Values of lattice parameter a, density, minimum optical phonon frequency and maximum zone-centre phonon frequency without LO shift across crystals of space group P4mm that contain phosphorus

The table below holds the lattice parameter a, density, minimum optical phonon frequency and maximum zone-centre phonon frequency without LO shift of 8 crystals of space group P4mm that contain phosphorus, obtained from SevenNet-l3i5 calculations performed in SevenNet.

```
crystal    a (Å)  density (g/cm³)  min. optical phonon at Γ (cm⁻¹)  max. phonon at Γ, no LO shift (cm⁻¹)
Mn2Cu2AsP  3.540            7.290                             91.8                                347.02
EuPd2AsP   4.193            8.354                             76.8                                291.06
BaPd2AsP   4.331            6.753                             66.0                                244.17
CaPd2AsP   4.169            6.488                             62.9                                328.82
Zn2Ni2AsP  3.501            7.194                           -118.0                                280.01
TaNb2PO10  5.066            3.867                           -211.2                               1034.70
Ba2VPN4    3.931            5.520                           -510.8                                738.25
CuPO2      3.860            5.220                           -728.5                                499.79
```

Crystals with a higher minimum optical phonon frequency tend to have a higher density as well. Compared with EuPd2AsP, Mn2Cu2AsP has a higher minimum optical phonon frequency, 91.8 cm⁻¹ against 76.8 cm⁻¹, and nevertheless a lower density, 7.290 g/cm³ against 8.354 g/cm³. Any negative phonon frequency in the table corresponds to an imaginary mode and marks the structure as unstable in this form.